### Computed minimum direct gap and mean nearest-neighbour distance for crystals of 5 elements

Below are calculated values for 10 crystals of 5 elements. The table gives the minimum direct gap and mean nearest-neighbour distance, computed with PBE in Quantum ESPRESSO 7.5.

```
crystal       structure  minimum direct gap (eV)  mean nearest-neighbour distance (Å)
MgH4BrClO2           Cm                    4.461                                 1.40
BaCaYPO6          F-43m                    4.349                                 2.01
BaTiSnPbO6        F-43m                    2.736                                 2.18
RbSrLaWO6         F-43m                    2.632                                 2.21
CaZrTiPbO6        F-43m                    2.531                                 2.15
ZrAlIn2BO6          R3m                    2.455                                 1.82
KSrZrBiO6         F-43m                    1.274                                 2.26
CuAg2TeS3Br          Cm                    0.854                                 2.41
Zn2Cd2Te2SeS       Pmm2                    0.439                                 2.56
Al4Ga2As4PN        C222                    0.309                                 2.26
```

Crystals with a larger mean nearest-neighbour distance mostly have a smaller minimum direct gap. BaTiSnPbO6 and ZrAlIn2BO6 break the tendency. With 2.18 Å, BaTiSnPbO6 has a larger mean nearest-neighbour distance than ZrAlIn2BO6, which has 1.82 Å. Yet the minimum direct gap of BaTiSnPbO6, 2.736 eV, is larger than that of ZrAlIn2BO6, 2.455 eV. The largest mean nearest-neighbour distance belongs to Zn2Cd2Te2SeS, at 2.56 Å. The smallest belongs to MgH4BrClO2, at 1.40 Å.